Crystals of space group I4/mmm: basal-plane product of resistivity and mean free path and phonon-limited resistivity at 300 K

The table we put together listed the basal-plane product of resistivity and mean free path and phonon-limited resistivity at 300 K of 11 crystals of space group I4/mmm, all calculated with r2SCAN in the unnamed code.

| crystal | basal-plane product of resistivity and mean free path (×10⁻¹⁶ Ω m²) | resistivity from phonons at 300 K (μΩ cm) |
|---|---|---|
| V3Cu2 | 8.6 | 37 |
| SrPd2Ge2 | 10.9 | 31 |
| Nb2Ru | 8.6 | 30 |
| Zr2Ag | 17.5 | 25 |
| AgPt3 | 7.1 | 23 |
| Ti2Pd | 10.3 | 15 |
| NbRe2 | 5.7 | 15 |
| HfNi2Si2 | 11.9 | 12 |
| TiGa3 | 14.0 | 12 |
| Cu3Si | 8.9 | 6 |
| AgAu3 | 9.9 | 3 |

Here basal-plane product of resistivity and mean free path did not follow phonon-limited resistivity at 300 K in either direction in any clear way. V3Cu2 stood out with the highest phonon-limited resistivity at 300 K of the set, 37 μΩ cm, and AgAu3 with the lowest phonon-limited resistivity at 300 K, 3 μΩ cm.